For 6 crystals of space group I-42m, we calculated the elastic constant C11, volume per atom and elastic constant C33 with LDA in the unnamed plane-wave code, and the results are listed in the table.

| crystal | C11 (GPa) | volume per atom (Å³) | C33 (GPa) |
|---|---|---|---|
| Cs2RbTaS8 | 49 | 26.52 | 45 |
| Li3PSe4 | 44 | 21.41 | 34 |
| Cs3TaO8 | 82 | 17.33 | 58 |
| Cs2RbTaO8 | 84 | 16.65 | 59 |
| CsRb2TaO8 | 90 | 16.14 | 62 |
| Rb3TaO8 | 96 | 15.30 | 63 |

Here elastic constant C11 and volume per atom tend to go in opposite directions: where the elastic constant C11 is higher, the volume per atom is mostly smaller. Cs2RbTaS8 and Li3PSe4 run against this: Cs2RbTaS8 has the higher elastic constant C11 (49 GPa against 44 GPa), yet its volume per atom is larger (26.52 Å³ against 21.41 Å³). If we sort the table by volume per atom, Cs2RbTaS8 comes out on top with 26.52 Å³ and Rb3TaO8 at the bottom with 15.30 Å³.

With LDA, calculated volumes usually come out slightly below measured ones. The densities are therefore slightly too high. A word of caution: whether all of these crystals can be made is not something these calculations reveal. Some exist only on paper.